Results for sulfur vacancies: outward shift of the neighbours and maximum shift of a host atom

The table lists outward shift of the neighbours and maximum shift of a host atom for 16 sulfur vacancies. We compute all values with Stillinger-Weber in LAMMPS.

| crystal | crystal structure | defect | mean outward shift of neighbours (Å) | max. shift of a host atom (Å) |
|---|---|---|---|---|
| Zn6TeSeS4 | P3m1 | S vacancy (site 1 of 4), cell of 35 atoms | 0.07 | 0.106 |
| Cd5Se2S3 | R3m | S vacancy (site 2 of 3), cell of 29 atoms | 0.03 | 0.040 |
| Zn3Hg2S5 | R3m | S vacancy (site 2 of 5), cell of 29 atoms | 0.03 | 0.053 |
| Cd6SeS5 | Cm | S vacancy (site 2 of 5), cell of 35 atoms | 0.02 | 0.039 |
| Zn3CdSe2S2 | Cm | S vacancy (next to 3 Cd and 1 Zn), +2.4% biaxial strain in the (11-20) plane, cell of 31 atoms | 0.00 | 0.090 |
| ZnHgS2 | Cm | S vacancy (site 4 of 6), cell of 35 atoms | −0.01 | 0.102 |
| ZnCd5S6 | P3m1 | S vacancy (site 3 of 6), cell of 47 atoms | −0.02 | 0.021 |
| Zn5SeS4 | R3m | S vacancy (site 4 of 4), cell of 29 atoms | −0.03 | 0.054 |
| Zn3Cd3TeS5 | P3m1 | S vacancy (site 5 of 5), cell of 35 atoms | −0.03 | 0.034 |
| ZnS | I-4m2 | S vacancy, −1.2% biaxial strain in the (001) plane, cell of 31 atoms | −0.07 | 0.071 |
| CdZnS2 | R3m | S vacancy (next to 3 Cd and 1 Zn), cell of 27 atoms | −0.08 | 0.110 |
| Zn3Cd2S5 | R3m | S vacancy (site 1 of 5), cell of 29 atoms | −0.09 | 0.118 |
| Zn5CdSeS5 | P3m1 | S vacancy (site 5 of 5), cell of 35 atoms | −0.27 | 0.303 |
| Zn4CdS5 | R3m | S vacancy (site 1 of 5), cell of 29 atoms | −0.29 | 0.310 |
| ZnHgSeS | P3m1 | S vacancy, cell of 35 atoms | −0.33 | 1.534 |
| Cd2TeS | P3m1 | S vacancy, −0.75% biaxial strain in the (0001) plane, cell of 35 atoms | −0.37 | 1.574 |

The maximum shift of a host atom and the outward shift of the neighbours tend to move in opposite directions: a larger maximum shift of a host atom usually comes with a smaller outward shift of the neighbours. Compare the S vacancy in Zn6TeSeS4 with the S vacancy in Zn3Cd3TeS5: the maximum shift of a host atom of the S vacancy in Zn6TeSeS4 is larger (0.106 Å against 0.034 Å), and still its outward shift of the neighbours is larger, at 0.07 Å against −0.03 Å. The maximum shift of a host atom is largest for the S vacancy in Cd2TeS (1.574 Å) and smallest for the S vacancy in ZnCd5S6 (0.021 Å).